### Electron affinity, band gap and ionisation energy of sheets that contain tellurium

The following table collects the electron affinity, band gap and ionisation energy for 19 sheets that contain tellurium. Every entry comes from a calculation with LDA in GPAW 26.7.0. The structures used here were relaxed beforehand with r2SCAN+D3(BJ).

```
crystal                       form  electron affinity (eV)  band gap (eV)  ionisation energy (eV)
TeSeO6                single layer                     6.7            2.6                    9.31
CdMoTeO6              single layer                     5.1            3.1                    8.18
Hg4TeSO8              single layer                     4.9            2.2                    7.10
Bi2TeSe2   turned 180°, Se over Te                     5.1            0.7                    5.82
Ga4TeSe3                  2 layers                     4.5            1.2                    5.64
Ga5InTe6              single layer                     4.1            1.4                    5.53
HgPbTe2               single layer                     5.0            0.5                    5.46
Sb2TeSe2   turned 180°, Se over Se                     4.8            0.6                    5.34
CrSiTe3               single layer                     4.6            0.6                    5.21
AlTe                      2 layers                     3.5            1.7                    5.19
CrGeTe3               single layer                     4.9            0.3                    5.16
MoTeSe                    3 layers                     4.2            1.0                    5.12
BiSbTe2Se                 2 layers                     4.6            0.5                    5.07
GaTe                      3 layers                     4.4            0.6                    5.00
Bi2Sb4Te9                 2 layers                     4.5            0.5                    4.95
Al2GaTe3                  2 layers                     3.4            1.6                    4.94
BiSb5Te9                  2 layers                     4.4            0.5                    4.89
W2TeS3                    2 layers                     3.7            0.9                    4.52
WTeSe                     4 layers                     3.7            0.7                    4.39
```

If we sort by electron affinity, TeSeO6 comes out on top with 6.7 eV and Al2GaTe3 ends up last with 3.4 eV. There is a clear tendency here: where the ionisation energy is higher, the electron affinity is usually larger too. Compare Ga5InTe6 and BiSbTe2Se. Ga5InTe6 has the higher ionisation energy, 5.53 eV against 5.07 eV. But its electron affinity, 4.1 eV, is smaller than the 4.6 eV of BiSbTe2Se.